## Table of effective hole mass, mean nearest-neighbour distance and minimum direct gap for crystals of four elements

For each of 12 crystals of four elements, the table shows the effective hole mass, mean nearest-neighbour distance and minimum direct gap. These figures were computed with revPBE, using SIESTA.

\begin{tabular}{lrrrr}
\hline
crystal & structure & hole mass (mₑ) & mean nearest-neighbour distance (Å) & minimum direct gap (eV) \\
\hline
Li2ScAlO4 & P-3m1 & 1.11 & 1.863 & 3.42 \\
MgTiAl2O6 & R-3 & 0.95 & 1.901 & 3.27 \\
RbLiTa2O6 & Amm2 & 1.61 & 2.029 & 2.94 \\
Li2HfWO6 & P4/m & 1.80 & 2.040 & 2.36 \\
Ba2SrTi3O9 & P4mm & 1.34 & 2.088 & 2.41 \\
ZrTi2Pb3O9 & P4/mmm & 1.66 & 2.161 & 1.69 \\
Ba2TiPbO6 & Fm-3m & 1.29 & 2.217 & 0.86 \\
AlGa2AsP2 & Imm2 & 0.20 & 2.431 & 1.42 \\
ZnBeCd2Se4 & Pm & 0.31 & 2.453 & 1.08 \\
Mg2ZnCdSe4 & Pm & 0.42 & 2.577 & 1.70 \\
BaAg2SnS4 & I222 & 0.49 & 2.589 & 1.11 \\
Ge2Sn2Te3Se & Cm & 0.43 & 2.900 & 0.65 \\
\hline
\end{tabular}

Where the mean nearest-neighbour distance is larger, the minimum direct gap is mostly smaller. Not every crystal fits. Mg2ZnCdSe4 has the larger mean nearest-neighbour distance (2.577 Å, against 2.217 Å for Ba2TiPbO6) but the larger minimum direct gap (1.70 eV, against 0.86 eV). Taken as a group, the 3 crystals that contain lithium have a mean minimum direct gap of 2.91 eV. The remaining crystals have a mean of 1.58 eV. Whether all of these crystals can be made is not answered by such calculations. Some exist only on paper.